The maximum atomic spin moments of 10 crystals of space group P4mm were computed with LDA in CP2K. The table collects the results. Before these calculations, the structures were relaxed with rev-vdW-DF2. The mean atomic mass needs no calculation. It follows from the formula.

| crystal | max. spin moment of an atom (μB) | mean atomic mass (u) |
|---|---|---|
| Mg2Mn2Te2SeS | 4.787 | 65.6 |
| Mn2AsCl | 3.920 | 55.1 |
| MnZnO2 | 3.869 | 38.1 |
| BiFeO3 | 3.865 | 62.6 |
| MnBiO3 | 3.784 | 62.4 |
| MnSbO3 | 3.559 | 44.9 |
| CrSbO3 | 2.727 | 44.4 |
| CoSbO3 | 2.621 | 45.7 |
| Fe2AsCl | 2.479 | 55.5 |
| CoNiBi2O6 | 0.000 | 63.2 |

No clear relation between the maximum atomic spin moment and the mean atomic mass is apparent in these data. At 4.787 μB, the maximum atomic spin moment of Mg2Mn2Te2SeS is the largest in the set. The maximum atomic spin moment of CoNiBi2O6 is the smallest, at 0.000 μB. Averaged over the 5 crystals that contain manganese, the maximum atomic spin moment is 3.984 μB. The other crystals average 2.338 μB.